We calculated transverse speed of sound, elastic constant C13 and bulk modulus for 9 crystals that contain magnesium. All values come from PBEsol calculations carried out in the unnamed code.

```
crystal,transverse speed of sound (km/s),C13 (GPa),bulk modulus (GPa)
MgHgTe2 (I-42d),1.46,33.8,38.59
MgCd3Te2Se2 (P3m1),1.59,31.5,44.09
NaMgBi (P4/nmm),1.67,13.5,25.49
MgGa2Te4 (I-4),1.75,25.2,28.76
Mg4CdSe2S3 (R3m),2.29,38.3,53.87
NaMgAs (P4/nmm),2.65,19.7,34.79
Mg2HfTiO6 (P4/mmm),4.05,89.8,182.78
MgZrAl2O6 (P4/mmm),5.12,117.3,209.76
MgGeN2 (R-3m),5.28,53.7,197.58
```

Of all the entries, MgZrAl2O6 reaches the highest bulk modulus and NaMgBi the lowest, with 209.76 GPa and 25.49 GPa respectively. In most pairs of crystals, the one with the higher elastic constant C13 also has the higher bulk modulus. The tendency does not hold for MgHgTe2 and MgCd3Te2Se2. Although the elastic constant C13 of MgHgTe2 is higher (33.8 GPa compared with 31.5 GPa), its bulk modulus of 38.59 GPa is lower than the 44.09 GPa of MgCd3Te2Se2. Of the crystals in the table, 3 contain tellurium. Their mean bulk modulus is 37.15 GPa, against 117.38 GPa for the others. Not every crystal in this set has necessarily been made, and some exist only on paper. Calculations of this kind cannot settle whether they can be.